# Computed effective electron mass, minimum direct gap and effective hole mass across crystals that contain sulfur

For this screening we calculated the effective electron mass, minimum direct gap and effective hole mass of 9 crystals that contain sulfur using PBE as implemented in GPAW, and the results are collected in the table. The geometries used here come from an earlier relaxation with r2SCAN.

| crystal | structure | electron mass (mₑ) | minimum direct gap (eV) | hole mass (mₑ) |
|---|---|---|---|---|
| Ga2HgS4 | Ama2 | 0.22 | 0.66 | 0.466 |
| Pb6SeS5 | P-6m2 | 0.29 | 1.26 | 0.288 |
| ZrP2S6 | Fdd2 | 1.65 | 2.03 | 1.503 |
| BeS | P4_2/mnm | 0.57 | 4.90 | 0.620 |
| Be4Se3S5 | P1 | 0.38 | 0.86 | 1.082 |
| ZnBe5Cd3Hg3S12 | P31m | 0.16 | 0.81 | 0.402 |
| Zn2CdHgS4 | Cm | 0.11 | 0.86 | 0.316 |
| Mg3Al2S6 | R3 | 0.30 | 2.93 | 2.078 |
| Cd6SeS5 | P3m1 | 0.11 | 0.80 | 0.376 |

The minimum direct gap spans from 0.66 eV for Ga2HgS4 up to 4.90 eV for BeS. As a rule, though not without exceptions, a crystal with a larger minimum direct gap in this table also has a larger effective electron mass. An exception to this trend shows up with Zn2CdHgS4 and Ga2HgS4. Although Zn2CdHgS4 has the larger minimum direct gap of the two (0.86 eV against 0.66 eV), its effective electron mass is smaller, at 0.11 mₑ against 0.22 mₑ.